Surface energy and mean nearest-neighbour distance for films with (10-10) faces

For 16 films with (10-10) faces, the table shows surface energy and mean nearest-neighbour distance. These are results of PET-OMat-S calculations run in UPET 0.3.1.

| crystal | crystal structure | film | surface energy (J/m²) | mean nearest-neighbour distance (Å) |
|---|---|---|---|---|
| NiTe2(10-10) | CdI2 type | 6.6 Å | 0.3 | 2.526 |
| CoTe(10-10) | NiAs type | 13.3 Å | 0.5 | 2.564 |
| Nb2CN(10-10) | R-3m | 5.4 Å | 2.5 | 2.052 |
| Ni2P(10-10) | P-62m | 5.0 Å | 1.4 | 2.229 |
| MgS(10-10) | P6_3mc | 6.9 Å | 0.6 | 2.387 |
| MoC(10-10) | NiAs type | 5.0 Å | 2.1 | 2.116 |
| Al2Cu(10-10) | CdI2 type | 7.4 Å | 1.0 | 2.498 |
| ZrTi2N3(10-10) | P-3m1 | 5.3 Å | 2.5 | 1.965 |
| Zn2SeS(10-10) | P6_3mc | 6.7 Å | 0.4 | 2.312 |
| Ta2VC3(10-10) | P-3m1 | 10.8 Å | 3.0 | 2.075 |
| RbMnBr3(10-10) | P6_3/mmc | 19.8 Å | 0.0 | 2.893 |
| GaSn(10-10) | NiAs type | 15.3 Å | 0.5 | 2.839 |
| TaN(10-10) | P-62m | 7.6 Å | 2.1 | 2.084 |
| AuPt(10-10) | R-3m | 4.1 Å | 1.3 | 2.710 |
| Nb2C(10-10) | CdI2 type | 10.9 Å | 2.8 | 2.169 |
| AlN(10-10) | wurtzite | 16.2 Å | 2.2 | 1.866 |

The lowest surface energy is that of RbMnBr3(10-10), 0.0 J/m². The highest is that of Ta2VC3(10-10), 3.0 J/m². Broadly, as the mean nearest-neighbour distance rises here, the surface energy falls. Not every pair follows the tendency. AuPt(10-10) has a larger mean nearest-neighbour distance than Zn2SeS(10-10) (2.710 Å and 2.312 Å), but its surface energy is higher (1.3 J/m² and 0.4 J/m²). The same holds for Ta2VC3(10-10) compared with AlN(10-10). The mean nearest-neighbour distance of Ta2VC3(10-10), 2.075 Å, is larger than the 1.866 Å of AlN(10-10), yet its surface energy, 3.0 J/m², is higher than 2.2 J/m². Among the crystals, the 4 that contain carbon average 2.6 J/m² in surface energy. The others average 1.1 J/m².